Distance to the site's neighbours and change in volume per atom across chlorine-doped crystals

This covers 7 chlorine-doped crystals. The distance to the site's neighbours and change in volume per atom in the table were all obtained from MACE-MPA-0+D3(BJ) calculations in MACE.

| crystal | crystal structure | defect | mean distance to neighbours (Å) | change in volume (%) |
|---|---|---|---|---|
| GeSnO4 | P2/c | Cl-doped, cell of 24 atoms | 2.354 | 5.9 |
| Al2O3 | R-3c | Cl-doped, cell of 40 atoms | 2.198 | 3.8 |
| LaYTa2O8 | P2 | Cl-doped, cell of 24 atoms | 2.367 | 3.3 |
| SiGeO4 | C2 | Cl-doped, cell of 36 atoms | 2.160 | 2.0 |
| WS2 | P6_3/mmc | Cl-doped, +2.4% biaxial strain in the (0001) plane, cell of 24 atoms | 2.483 | 0.6 |
| WMoSe4 | Pmma | Cl-doped, cell of 24 atoms | 2.517 | 0.3 |
| MgCdSe2 | I-42d | Cl-doped, cell of 32 atoms | 2.764 | −0.3 |

The distance to the site's neighbours ranges from 2.160 Å for Cl-doped SiGeO4 up to 2.764 Å for Cl-doped MgCdSe2. The distance to the site's neighbours and the change in volume per atom tend to move in opposite directions here. Where the distance to the site's neighbours is larger, the change in volume per atom is usually smaller.

It doesn't hold for Cl-doped GeSnO4 and Cl-doped SiGeO4. With 2.354 Å against 2.160 Å, Cl-doped GeSnO4 has the larger distance to the site's neighbours of the two, yet its change in volume per atom (5.9 %) is larger than that of Cl-doped SiGeO4 (2.0 %). Compare Cl-doped GeSnO4 (distance to the site's neighbours 2.354 Å, change in volume per atom 5.9 %) with Cl-doped LaYTa2O8 (distance to the site's neighbours 2.367 Å, change in volume per atom 3.3 %): close in the first, clearly apart in the second.